Calculated values of the density of states near the Fermi level and work function are reported here for 13 films with (10-10) faces. All calculations used revPBE as implemented in SIESTA. Prior to these calculations, all structures were relaxed using PBEsol.

```
crystal          crystal structure                     film  DOS within 0.2 eV of the Fermi level (states/eV per atom)  work function (eV)
AuPd(10-10)                   R-3m                    6.5 Å                                                       0.85               5.011
Pd2Si(10-10)                 P-62m                   16.8 Å                                                       0.23               4.439
Ta3Ru2N5(10-10)                  –   8 Å, Ru at the surface                                                       0.45               4.332
CrTe(10-10)              NiAs type                   10.5 Å                                                       0.51               4.290
Al5Ru3Ge(10-10)                  –  15 Å, Ge at the surface                                                       0.60               4.260
IrMo(10-10)                   R-3m                    6.3 Å                                                       1.05               4.034
AlCo(10-10)                   R-3m                    6.2 Å                                                       0.95               3.996
HfTa2C3(10-10)               P-3m1                    8.3 Å                                                       0.34               3.995
TaN(10-10)                       –   8 Å, Ta at the surface                                                       0.37               3.874
Ta2NbC3(10-10)               P-3m1                    5.4 Å                                                       0.34               3.847
TiMoN2(10-10)                P-3m1                    9.8 Å                                                       0.47               3.778
Ta3Nb2N5(10-10)                  –   8 Å, Nb at the surface                                                       0.41               3.523
Nb2N(10-10)                  P-31m                   13.7 Å                                                       0.63               3.218
```

The largest work function in the table belongs to AuPd(10-10) (5.011 eV). The smallest belongs to Nb2N(10-10) (3.218 eV). For these crystals, density of states near the Fermi level and work function vary largely independently of one another. A mean work function of 3.529 eV is found for the 3 entries that contain niobium, as against 4.201 eV for the others.